For 9 crystals of space group P4mm, the density of states near the Fermi level, net spin moment per atom and degree of spin polarisation near the Fermi level are given in the following table. The values were obtained from calculations with LDA in SIESTA 5.4.2. The crystal structures used here had been relaxed beforehand with a different method, PBE. The mean atomic mass is not calculated in the same way as the other columns. It is obtained from the formula alone.

| crystal | DOS within 0.2 eV of the Fermi level (states/eV per atom) | net moment per atom (μB) | mean atomic mass (u) | degree of spin polarisation (%) |
|---|---|---|---|---|
| Zr2TiVN4 | 0.56 | 0.08 | 42.16 | 18.3 |
| Zr2HfVN4 | 0.55 | 0.17 | 58.49 | 32.8 |
| HfFeCo3Ni3 | 0.93 | 0.94 | 73.40 | 52.2 |
| CoCu2Ag3 | 0.82 | 0.25 | 84.94 | 62.9 |
| Fe2CoNi2Pt5 | 1.13 | 1.05 | 126.34 | 42.6 |
| MnAl4CoNi4 | 0.51 | 0.43 | 45.66 | 9.3 |
| Fe2Co3Cu3 | 0.84 | 1.21 | 59.89 | 56.8 |
| Zr2VMoN4 | 0.68 | 0.11 | 48.17 | 17.3 |
| CoNi2Cu | 1.13 | 0.66 | 59.97 | 64.9 |

As a rule, crystals with a larger net spin moment per atom are seen to have a higher density of states near the Fermi level as well, although there are exceptions. The trend does not hold everywhere. Compared with Zr2VMoN4, MnAl4CoNi4 has a larger net spin moment per atom (0.43 μB against 0.11 μB), but its density of states near the Fermi level is lower (0.51 states/eV per atom against 0.68 states/eV per atom). The net spin moment per atom ranges from 0.08 μB for Zr2TiVN4 to 1.21 μB for Fe2Co3Cu3.